# Computed ionisation energy, electron affinity and band gap, films with (100) faces

Listed below are 12 films with (100) faces with their ionisation energy, electron affinity and band gap. All values were calculated with r2SCAN, using VASP 6.6.1. Geometries come from an earlier relaxation with PBEsol.

| crystal | crystal structure | film | ionisation energy (eV) | electron affinity (eV) | band gap (eV) |
|---|---|---|---|---|---|
| Sc2AlN3(100) | C2/m | 9.2 Å | 4.21 | 3.027 | 1.2 |
| Si3Sn(100) | Pmma | 4.0 Å, H-capped | 5.21 | 3.088 | 2.1 |
| Sc3Ga2N5(100) | C2/m | 13.5 Å | 4.41 | 3.310 | 1.1 |
| HfSiO4(100) | P4/nbm | 10.1 Å | 7.87 | 3.371 | 4.5 |
| Ga2In3SbAs4(100) | Imm2 | 8.5 Å | 4.95 | 3.889 | 1.1 |
| Ag2GeS3(100) | Cmc2_1 | 5.8 Å | 5.85 | 3.985 | 1.9 |
| AlGa4As5(100) | I-4 | 9.0 Å | 5.05 | 4.044 | 1.0 |
| In2Te5(100) | I4/m | 12.0 Å | 5.61 | 4.391 | 1.2 |
| AlPS4(100) | I-4 | 8.3 Å | 6.72 | 4.394 | 2.3 |
| Cs2SnBrCl5(100) | I4mm | 14.8 Å | 7.34 | 4.527 | 2.8 |
| GaNO4(100) | I-4 | 9.1 Å | 8.10 | 4.580 | 3.5 |
| TiO2(100) | P4_2/mnm | 6.9 Å | 8.20 | 5.691 | 2.5 |

The tendency is for the ionisation energy to be higher in crystals whose band gap is larger. Not every pair follows the tendency. Sc2AlN3(100) has a larger band gap than AlGa4As5(100) (1.2 eV and 1.0 eV), but its ionisation energy is lower (4.21 eV and 5.05 eV).